Listed below are 7 films that contain iron together with their maximum atomic spin moment and mean nearest-neighbour distance. These quantities were computed at the PBE level, and VASP was used for all calculations.

| crystal | crystal structure | film | max. spin moment of an atom (μB) | mean nearest-neighbour distance (Å) |
|---|---|---|---|---|
| MnFeSe2(11-20) | P-3m1 | 5.7 Å | 3.8 | 2.40 |
| Fe4Co(0001) | R-3m | 12.3 Å | 2.8 | 2.40 |
| Fe3CoNi2(010) | C2/m | 5.4 Å | 2.9 | 2.41 |
| FeNi(11-20) | R-3m | 5.0 Å | 3.0 | 2.43 |
| Fe2Ni3(001) | Immm | 6.3 Å | 2.7 | 2.44 |
| Fe3Sb4As2(010) | – | 10 Å, As at the surface | 1.9 | 2.46 |
| MnFeCoPt(110) | P4mm | 8.2 Å | 3.9 | 2.48 |

Within this set, the maximum atomic spin moment and the mean nearest-neighbour distance appear to be unrelated.